# Table of crystals of space group I4/mmm that contain nickel with volume per atom and density

Below are 16 crystals of space group I4/mmm that contain nickel. Their volume per atom and density were calculated with EAM. The program was LAMMPS. The mean atomic mass comes from the formula alone. No calculation was needed for it.

| crystal | volume per atom (Å³) | density (g/cm³) | mean atomic mass (u) |
|---|---|---|---|
| Al4CoNi2Pt | 13.5 | 7.4 | 60 |
| Fe3Ni2 | 11.4 | 8.3 | 57 |
| Fe4CoNi3 | 11.3 | 8.4 | 57 |
| FeCo4Ni4 | 11.1 | 8.8 | 58 |
| CoNi3 | 11.0 | 8.9 | 59 |
| NiCu2 | 11.5 | 8.9 | 62 |
| CoNi2Cu2 | 11.3 | 8.9 | 61 |
| Ni3Cu | 11.1 | 8.9 | 60 |
| Ni5Cu3 | 11.2 | 8.9 | 61 |
| Al2Ni5Pt | 12.4 | 9.1 | 68 |
| NiAg3 | 15.9 | 10.0 | 96 |
| Ni3Pd2 | 12.6 | 10.2 | 78 |
| Fe3Ni4Pt | 11.2 | 11.0 | 75 |
| Co3Ni2Pt2 | 11.9 | 13.6 | 98 |
| CoNiPt2 | 12.8 | 16.5 | 127 |
| Co2NiPt5 | 13.4 | 17.9 | 144 |

The highest density in the table belongs to Co2NiPt5, at 17.9 g/cm³. The lowest belongs to Al4CoNi2Pt, at 7.4 g/cm³. The density and the mean atomic mass tend to rise together. There may be exceptions.

An exception is FeCo4Ni4. Its density of 8.8 g/cm³ is higher than the 7.4 g/cm³ of Al4CoNi2Pt. Its mean atomic mass of 58 u is lower than the 60 u of Al4CoNi2Pt. Al4CoNi2Pt is less dense than FeCo4Ni4 even with heavier atoms. Density is the mean atomic mass divided by the volume per atom. The volume per atom is 13.5 Å³ for Al4CoNi2Pt and 11.1 Å³ for FeCo4Ni4. The volume difference is what makes Al4CoNi2Pt less dense. Compare Fe3Ni4Pt with NiAg3. The density is 11.0 g/cm³ for Fe3Ni4Pt and 10.0 g/cm³ for NiAg3. Fe3Ni4Pt thus has the higher density. Its mean atomic mass is nevertheless lower, with 75 u versus 96 u. This is another exception. The atoms of NiAg3 are heavier than those of Fe3Ni4Pt. Yet NiAg3 has the lower density. The reason is the volume per atom: 15.9 Å³ for NiAg3, 11.2 Å³ for Fe3Ni4Pt. The extra volume more than makes up for the heavier atoms. The mean density is 12.6 g/cm³ for the 6 crystals that contain platinum. It is 9.0 g/cm³ for the others.